Transverse speed of sound and mean nearest-neighbour distance of crystals of space group Imm2 that contain phosphorus

The table lists 10 crystals of space group Imm2 that contain phosphorus. For each, it gives the transverse speed of sound and mean nearest-neighbour distance. All values were calculated with PET-OMat-S in UPET.

```
crystal      transverse speed of sound (km/s)  mean nearest-neighbour distance (Å)
In5AsP3N                                 2.51                                 2.49
In3SbAsP                                 2.10                                 2.68
Al5As2P3                                 3.90                                 2.40
AlGa2AsP2                                3.42                                 2.40
In7As2P3N2                               2.42                                 2.45
AlIn2As2P                                2.58                                 2.50
Ga2In3As3P2                              2.54                                 2.50
Al2GaSbP2                                3.21                                 2.45
Al2GaAsP2                                3.66                                 2.41
Al3Sb2P                                  3.00                                 2.49
```

There is an inverse trend here. Where the transverse speed of sound is higher, the mean nearest-neighbour distance is mostly smaller. An exception is AlIn2As2P compared with In7As2P3N2. Its transverse speed of sound is higher: 2.58 km/s versus 2.42 km/s. Its mean nearest-neighbour distance is larger: 2.50 Å versus 2.45 Å.